**The electron affinity and surface energy of films that contain gallium, as calculated**

The following table holds calculated values of the electron affinity and surface energy for 17 films that contain gallium. The calculations were done with PBEsol in CP2K 2026.2.

| crystal | crystal structure | film | electron affinity (eV) | surface energy (J/m²) |
|---|---|---|---|---|
| AlGaO3(0001) | R-3 | 8.8 Å | 3.16 | 1.198 |
| Al2Ga2InAs5(11-20) | R3m | 4.1 Å | 3.75 | 0.543 |
| NaGaTe2(101) | I4/mcm | 15.5 Å | 4.27 | 0.420 |
| AlGa2N3(11-20) | P3m1 | 9.5 Å | 3.93 | 2.102 |
| Ga2Se3(0001) | P6_122 | 12.8 Å | 4.77 | 0.110 |
| NaLiGa2Te4(100) | I-4 | 6.8 Å | 3.76 | 0.314 |
| Ga2In2SbAs3(010) | Cm | 8.5 Å | 3.96 | 0.475 |
| GaN(110) | zinc blende | 9.5 Å | 4.29 | 1.944 |
| GaInCu2O4(11-20) | P-3m1 | 7.8 Å | 4.49 | 0.841 |
| Al2GaInN4(100) | I-4 | 6.8 Å | 4.61 | 2.607 |
| Ga5Sb4As(100) | I-4 | 19.0 Å | 4.07 | 0.696 |
| Ga5SbAs4(010) | Cm | 4.1 Å | 3.77 | 0.506 |
| GaSb(11-20) | wurtzite | 4.3 Å | 3.87 | 0.430 |
| Ga5InN6(10-10) | P31m | 4.9 Å | 4.68 | 1.858 |
| CaGaAgSb2(11-20) | P3m1 | 9.1 Å | 3.85 | 0.436 |
| GaIn2SbAs2(11-20) | P3m1 | 8.6 Å | 3.92 | 0.397 |
| AlGa4As5(100) | I-4 | 9.0 Å | 4.14 | 0.948 |

Of all crystals listed, Ga2Se3(0001) has the largest electron affinity, at 4.77 eV, and AlGaO3(0001) the smallest, at 3.16 eV. In this table, the surface energy does not follow the electron affinity in any clear way. The mean electron affinity is 4.38 eV among the 4 crystals that contain nitrogen and 3.98 eV among the others.